Below are net spin moment per atom, density of states near the Fermi level and mean nearest-neighbour distance for 6 crystals of space group Cm. All values come from PBE calculations run in GPAW.

| crystal | net moment per atom (μB) | DOS within 0.2 eV of the Fermi level (states/eV per atom) | mean nearest-neighbour distance (Å) |
|---|---|---|---|
| Fe3NiP4 | 0.18 | 0.5 | 2.287 |
| Fe3NiC4 | 0.72 | 0.6 | 1.729 |
| Ga2Co3Sn2 | 0.31 | 0.9 | 2.469 |
| ZnFePBr | 0.00 | 0.6 | 2.450 |
| Fe3NiB4 | 0.21 | 0.6 | 1.968 |
| Na2MnSnTe4 | 0.44 | 0.4 | 2.948 |

No consistent trend connects the net spin moments per atom to the mean nearest-neighbour distances in this set.